The table below lists the maximum shift of a host atom, maximum gap near the Fermi level and outward shift of the neighbours of 8 point defects in crystals that contain silicon. All values were calculated with PBE in GPAW.

```
crystal    crystal structure                                                                        defect  max. shift of a host atom (Å)  max. gap near the Fermi level (eV)  mean outward shift of neighbours (Å)
Si13Ge3                  R3m                                    Si vacancy (site 3 of 5), cell of 31 atoms                          0.876                               0.321                                 0.212
YTaSi2O8               I-4m2                                    Si vacancy (site 1 of 2), cell of 35 atoms                          0.536                               1.987                                -0.253
SiC                     Imm2  C-on-Si antisite, +2.25% biaxial strain in the (110) plane, cell of 32 atoms                          0.217                               1.232                                -0.214
Si5SnC6                 P3m1                             Sn-on-Si antisite (site 4 of 5), cell of 48 atoms                          0.212                               0.906                                 0.177
Si3Ge2Sn                Imm2                                           Si-on-Sn antisite, cell of 30 atoms                          0.177                               0.326                                -0.175
SiGe4SnN8               C2/m                             Si-on-Ge antisite (6-fold site), cell of 28 atoms                          0.076                               1.223                                -0.069
SiGe                      Pm                             Si-on-Ge antisite (site 8 of 8), cell of 32 atoms                          0.048                               0.387                                -0.039
Si3Ge7                   R3m                             Ge-on-Si antisite (site 3 of 3), cell of 40 atoms                          0.047                               0.310                                 0.039
```

The maximum gap near the Fermi level runs from 0.310 eV for the Ge-on-Si antisite in Si3Ge7 up to 1.987 eV for the Si vacancy in YTaSi2O8. As a general tendency, the maximum gap near the Fermi level is smaller where the outward shift of the neighbours is larger. The Sn-on-Si antisite in Si5SnC6 and the Si-on-Sn antisite in Si3Ge2Sn go against this. With 0.177 Å, the Sn-on-Si antisite in Si5SnC6 has the larger outward shift of the neighbours (for the Si-on-Sn antisite in Si3Ge2Sn it is -0.175 Å), but the maximum gap near the Fermi level of the Sn-on-Si antisite in Si5SnC6, 0.906 eV, is larger than that of the Si-on-Sn antisite in Si3Ge2Sn, 0.326 eV. Averaged over the 5 crystals that contain germanium, the maximum gap near the Fermi level is 0.513 eV. Over all the others, it is 1.375 eV.